Crystals of two elements: density and volume per atom

This table covers 7 crystals of two elements. For each crystal it gives the density and volume per atom. The values come from calculations with r2SCAN in the unnamed code.

\begin{tabular}{lrrr}
\hline
crystal & structure & density (g/cm³) & volume per atom (Å³) \\
\hline
AlN & WC type & 3.88 & 8.8 \\
GeB & Iba2 & 5.22 & 13.3 \\
MoB4 & Immm & 5.44 & 8.5 \\
CdSe & P6\_222 & 6.20 & 25.6 \\
TiNb & CsCl type & 6.75 & 17.3 \\
In3Au & P6\_3/mmc & 8.42 & 26.7 \\
Hf3Au4 & R-3 & 16.42 & 19.1 \\
\hline
\end{tabular}

The volume per atom and the density tend to rise together. There may be exceptions. Not every pair follows the trend. For AlN, the volume per atom is 8.8 Å³ and the density is 3.88 g/cm³. For MoB4, they are 8.5 Å³ and 5.44 g/cm³. So AlN has the larger volume per atom but the lower density. We use a simple relation. Density equals mean atomic mass over volume per atom. In units of u and Å³, a factor of 1.6605 gives g/cm³. In3Au has the largest volume per atom, with 26.7 Å³. MoB4 has the smallest, with 8.5 Å³.